This table covers 8 crystals of 5 elements. It shows the band gap, Poisson's ratio and effective hole mass of each. The values were computed with PBEsol, using the unnamed plane-wave code.

```
crystal               band gap (eV)  Poisson's ratio  hole mass (mₑ)
La2HSeSF (P3m1)                 1.7            0.258            1.27
Al5InSbAs4P (Cm)                1.0            0.279            0.24
AlGaIn2As2P2 (Fmm2)             0.7            0.279            0.13
BaLiAgGeSe4 (I-4)               0.6            0.316            0.56
Li2ZnGeTe2Se2 (P1)              1.3            0.321            0.34
ZnCd3Te2SeS (Cm)                0.5            0.348            0.16
ZrTiSnPbO6 (R3m)                2.0            0.355            0.70
Mg3ZnCd2Se3S3 (P31m)            1.6            0.358            0.34
```

The band gap does not follow the Poisson's ratio in any clear way here. The Poisson's ratio ranges from 0.258 to 0.358. The low end is La2HSeSF. The high end is Mg3ZnCd2Se3S3.